# Films that contain palladium: work function, density of states near the Fermi level and maximum atomic spin moment

The 11 films that contain palladium in the following table were each treated with PBEsol in the unnamed code, and the table shows the calculated work function, density of states near the Fermi level and maximum atomic spin moment.

| crystal | crystal structure | film | work function (eV) | DOS within 0.2 eV of the Fermi level (states/eV per atom) | max. spin moment of an atom (μB) |
|---|---|---|---|---|---|
| CrCo2Pd3O6(010) | C2/m | 12.8 Å | 4.61 | 0.457 | 2.16 |
| Mn2FeCoPd2Si2(110) | – | 8 Å, Co at the surface | 4.77 | 0.615 | 3.69 |
| Fe2Ni3PdB3(010) | – | 8 Å, Pd at the surface | 4.53 | 0.693 | 1.69 |
| FePd(10-10) | R-3m | 4.6 Å | 4.71 | 0.774 | 2.93 |
| MnCoNiPd(110) | Pmm2 | 8.5 Å | 4.86 | 0.965 | 3.61 |
| Fe6PdPt(111) | – | 8 Å, Pd at the surface | 4.89 | 1.172 | 2.80 |
| Ta5V3Pd(100) | – | 10 Å, V at the surface | 3.69 | 1.295 | 1.88 |
| Ni5Pd3Ru2(110) | – | 9 Å, Ru at the surface | 5.04 | 1.410 | 1.58 |
| CoNiPd2(110) | – | 8 Å, Co at the surface | 5.00 | 1.623 | 2.11 |
| NiPd(110) | – | 9 Å, Pd at the surface | 5.09 | 1.648 | 0.89 |
| Ni5Pd(100) | C2/m | 3.8 Å | 4.55 | 1.769 | 0.85 |

Of the crystals in the table, Mn2FeCoPd2Si2(110) has the largest maximum atomic spin moment (3.69 μB) and Ni5Pd(100) the smallest maximum atomic spin moment (0.85 μB). Crystals with a larger maximum atomic spin moment tend to have a lower density of states near the Fermi level, although the trend is not perfect.

Compare MnCoNiPd(110) with CrCo2Pd3O6(010): MnCoNiPd(110) has the larger maximum atomic spin moment (3.61 μB against 2.16 μB) but the higher density of states near the Fermi level (0.965 states/eV per atom against 0.457 states/eV per atom). The same is true of Fe6PdPt(111) and Fe2Ni3PdB3(010). With a maximum atomic spin moment of 2.80 μB, Fe6PdPt(111) sits above Fe2Ni3PdB3(010) at 1.69 μB, yet the density of states near the Fermi level of Fe6PdPt(111) (1.172 states/eV per atom) is higher than that of Fe2Ni3PdB3(010) (0.693 states/eV per atom). The mean maximum atomic spin moment is 2.89 μB among the 4 crystals that contain cobalt and 1.80 μB among the remainder.